**Point defects in crystals that contain copper and their distance to the site's neighbours and change in volume per atom**

Listed here are 7 point defects in crystals that contain copper with their distance to the site's neighbours and change in volume per atom, each obtained from an HSE12s calculation in the unnamed plane-wave code.

<table>
<tr><th>crystal</th><th>crystal structure</th><th>defect</th><th>mean distance to neighbours (Å)</th><th>change in volume (%)</th></tr>
<tr><td>TiAlCu2</td><td>Heusler</td><td>Zr-doped, cell of 32 atoms</td><td>2.697</td><td>1.52</td></tr>
<tr><td>AlCuPt2</td><td>P4/mmm</td><td>Au-doped, cell of 32 atoms</td><td>2.761</td><td>1.47</td></tr>
<tr><td>Al3Cu2</td><td>P-3m1</td><td>Ge-doped, cell of 30 atoms</td><td>2.553</td><td>1.08</td></tr>
<tr><td>CuRh2Si</td><td>Heusler</td><td>Mn-doped, cell of 32 atoms</td><td>2.538</td><td>0.89</td></tr>
<tr><td>BaYCuS3</td><td>Cmcm</td><td>Ag-doped, cell of 36 atoms</td><td>2.522</td><td>0.87</td></tr>
<tr><td>Cu3Pt</td><td>Cu3Au type</td><td>Pd-doped, cell of 32 atoms</td><td>2.635</td><td>0.04</td></tr>
<tr><td>InCuSe2</td><td>I-42d</td><td>Ru-doped, cell of 32 atoms</td><td>2.426</td><td>-1.94</td></tr>
</table>

Crystals with a larger change in volume per atom mostly have a larger distance to the site's neighbours as well, though not in every case. Against this trend, Mn-doped CuRh2Si has a larger change in volume per atom than Pd-doped Cu3Pt (0.89 % and 0.04 %), but its distance to the site's neighbours of 2.538 Å is smaller than the 2.635 Å of Pd-doped Cu3Pt.